The calculations cover 17 crystals of space group P2/m. They were run with SevenNet-l3i5 in SevenNet 0.13.0. The table collects the resulting Poisson's ratio, maximum zone-centre phonon frequency without LO shift and density.

| crystal | Poisson's ratio | max. phonon at Γ, no LO shift (cm⁻¹) | density (g/cm³) |
|---|---|---|---|
| HfTiMo2 | 0.4231 | 240.13 | 9.998 |
| Hf2TiNbO8 | 0.3302 | 737.73 | 7.138 |
| Sn6Se5S | 0.3107 | 175.55 | 5.772 |
| LaLuF6 | 0.3272 | 447.66 | 5.590 |
| FeCo2Pd | 0.3379 | 269.60 | 9.260 |
| HfTiTa2N4 | 0.3640 | 535.72 | 12.432 |
| HfZn4SnO8 | 0.3300 | 665.32 | 6.729 |
| Mn3FeSb4 | 0.2087 | 199.53 | 7.592 |
| Al4Co3Ni2Ru3 | 0.3405 | 373.96 | 7.909 |
| FeCo2Ni | 0.3109 | 281.08 | 8.630 |
| Fe2NiRu | 0.3823 | 277.02 | 9.379 |
| FeCo2Pt | 0.3406 | 253.58 | 12.130 |
| CoNi2Pd | 0.3405 | 299.30 | 9.644 |
| NbVW2 | 0.4067 | 219.02 | 13.326 |
| Co5Ni | 0.2710 | 276.50 | 9.009 |
| Mn2FeNi | 0.3134 | 332.93 | 8.689 |
| SiGe5 | 0.3009 | 336.12 | 4.687 |

The Poisson's ratio and the density tend to go together. A higher Poisson's ratio mostly comes with a higher density. An exception appears with HfZn4SnO8 and Co5Ni. Of the two, HfZn4SnO8 has the higher Poisson's ratio: 0.3300 versus 0.2710. Its density, however, is lower: 6.729 g/cm³ versus 9.009 g/cm³. HfTiMo2 has the highest Poisson's ratio here, 0.4231. Mn3FeSb4 has the lowest, 0.2087.